Below are the Poisson's ratio and Young's modulus of 9 crystals of space group Pmm2 that contain platinum. The calculations used PET-OMat-S as implemented in UPET.

```
crystal	Poisson's ratio	Young's modulus (GPa)
Ni4PtSi2Ge	0.375	122.69
MnCuAuPt	0.340	144.62
Mn3NiPdPt	0.339	113.27
MnNi4Pt2Ru	0.295	218.04
MnFe2Ni4Pt	0.292	193.37
NiPdPtRu3	0.288	309.86
Mn2Ni4PdPt	0.282	207.78
MnFe2Ni5Pt4	0.273	241.34
Fe3CoNi5Pt3	0.239	228.94
```

Of all entries, Ni4PtSi2Ge has the highest Poisson's ratio (0.375) and Fe3CoNi5Pt3 the lowest Poisson's ratio (0.239). Crystals with a higher Poisson's ratio mostly have a lower Young's modulus. The tendency does not hold for NiPdPtRu3 and Fe3CoNi5Pt3. Although NiPdPtRu3 has a higher Poisson's ratio (0.288 against 0.239), its Young's modulus of 309.86 GPa is higher than the 228.94 GPa of Fe3CoNi5Pt3. The 3 crystals that contain iron have a mean Poisson's ratio of 0.268, the others a mean of 0.320.